**Calculated band gap, ionisation energy and electron affinity of films with (10-10) faces**

The table lists the band gap, ionisation energy and electron affinity of 18 films with (10-10) faces, which we calculate with HSE06 in VASP 6.6.1. We take the crystal structures as relaxed with r2SCAN and do not relax them again.

| crystal | crystal structure | film | band gap (eV) | ionisation energy (eV) | electron affinity (eV) |
|---|---|---|---|---|---|
| Li2SnF6(10-10) | P-31m | 17.5 Å | 7.76 | 10.581 | 2.82 |
| MgTe(10-10) | NiAs type | 7.2 Å | 2.22 | 6.109 | 3.89 |
| InN(10-10) | wurtzite | 15.3 Å | 0.82 | 5.678 | 4.86 |
| KSnAs(10-10) | P6_3mc | 3.6 Å | 1.14 | 4.580 | 3.44 |
| SiC(10-10) | wurtzite | 16.0 Å, H-capped | 3.48 | 5.530 | 2.05 |
| BN(10-10) | wurtzite | 6.6 Å | 5.56 | 6.482 | 0.92 |
| Al5GaN6(10-10) | P31m | 4.7 Å | 3.13 | 6.107 | 2.98 |
| MgPb3S4(10-10) | R-3m | 3.5 Å | 1.03 | 4.853 | 3.83 |
| ZnHgS2(10-10) | P6_3mc | 3.4 Å | 2.36 | 6.019 | 3.66 |
| InSb(10-10) | wurtzite | 8.0 Å | 1.27 | 4.956 | 3.68 |
| GaSb(10-10) | wurtzite | 3.7 Å | 1.91 | 5.377 | 3.47 |
| CdS(10-10) | wurtzite | 10.7 Å | 2.46 | 6.548 | 4.09 |
| AlAs(10-10) | wurtzite | 3.5 Å | 3.33 | 6.156 | 2.83 |
| CdSe(10-10) | wurtzite | 3.8 Å | 2.62 | 6.155 | 3.53 |
| AlInCu2O4(10-10) | P-3m1 | 13.3 Å | 1.65 | 5.630 | 3.98 |
| ScAl2GaO6(10-10) | P-3m1 | 10.9 Å | 4.02 | 7.053 | 3.03 |
| Cs2ScCoBr6(10-10) | P-3m1 | 6.6 Å | 2.07 | 4.051 | 1.98 |
| HgTe(10-10) | wurtzite | 15.9 Å | 0.74 | 5.284 | 4.55 |

InN(10-10) gives the largest electron affinity, 4.86 eV. At the other end, BN(10-10) gives 0.92 eV. Sorting by electron affinity, we find that the band gap mostly falls as the electron affinity rises. A comparison of CdS(10-10) and KSnAs(10-10) runs against this tendency. CdS(10-10) has the larger electron affinity of the two (4.09 eV against 3.44 eV), while its band gap (2.46 eV) is larger than that of KSnAs(10-10) (1.14 eV). The mean electron affinity is 4.17 eV among the 3 crystals that contain indium and 3.14 eV among the others. Li2SnF6(10-10) and AlAs(10-10) have nearly the same electron affinity (2.82 eV and 2.83 eV), but clearly different values of the band gap (7.76 eV and 3.33 eV).